# Selected crystals of space group P-62m that contain palladium: calculated volume per atom and basal-plane phonon-limited resistivity at 300 K

Values of volume per atom and basal-plane phonon-limited resistivity at 300 K are given for 7 crystals of space group P-62m that contain palladium. They were obtained from PBEsol calculations run in the unnamed plane-wave code.

| crystal | volume per atom (Å³) | basal-plane phonon-limited resistivity at 300 K (μΩ cm) |
|---|---|---|
| Pd2Si | 13.9 | 22.8 |
| Pd5Mo | 14.5 | 45.2 |
| Al2Pd | 15.0 | 22.0 |
| ScPdSi | 16.0 | 50.0 |
| Zr3Al3Cu2Pd | 16.6 | 66.0 |
| Zr3Al3PdIr2 | 17.1 | 210.5 |
| Zr3Al3Ag2Pd | 18.0 | 95.8 |

A higher basal-plane phonon-limited resistivity at 300 K mostly goes with a larger volume per atom in these crystals. Counter to this, Pd2Si combines a higher basal-plane phonon-limited resistivity at 300 K than Al2Pd (22.8 μΩ cm against 22.0 μΩ cm) with a smaller volume per atom (13.9 Å³ against 15.0 Å³).